Calculated mean nearest-neighbour distance and band gap of sheets that contain hafnium

The table below lists the mean nearest-neighbour distance and band gap of 10 sheets that contain hafnium, calculated with PBE+D3(BJ) in the unnamed code.

```
crystal             form  mean nearest-neighbour distance (Å)  band gap (eV)
SrHfTe6     single layer                               3.0668           0.00
HfTe2       single layer                               2.8817           0.00
Hf3SnSe8    single layer                               2.6863           0.00
ZrHf2Se6        4 layers                               2.6722           0.28
Hf2TeSe2S       4 layers                               2.6359           0.00
HfTaSe4         4 layers                               2.6131           0.00
ZrHf2Te2S4      2 layers                               2.6111           0.28
ZrHf2Se4S2      2 layers                               2.5990           0.45
HfSn2SeS5       2 layers                               2.5694           0.51
HfPt2Se6    single layer                               2.5435           0.72
```

At the two ends of the range in mean nearest-neighbour distance are HfPt2Se6, with 2.5435 Å, and SrHfTe6, with 3.0668 Å. As a rule, the crystals whose mean nearest-neighbour distance is larger are those whose band gap is smaller. The tendency is not without exceptions. The tendency does not hold for ZrHf2Se6 and HfTaSe4: with 2.6722 Å the mean nearest-neighbour distance of ZrHf2Se6 is larger than the 2.6131 Å of HfTaSe4, while the band gap of ZrHf2Se6, 0.28 eV, is larger than that of HfTaSe4, 0.00 eV. Although the mean nearest-neighbour distance is almost identical for HfTaSe4 (2.6131 Å) and ZrHf2Se4S2 (2.5990 Å), the band gap is 0.00 eV for the former and 0.45 eV for the latter.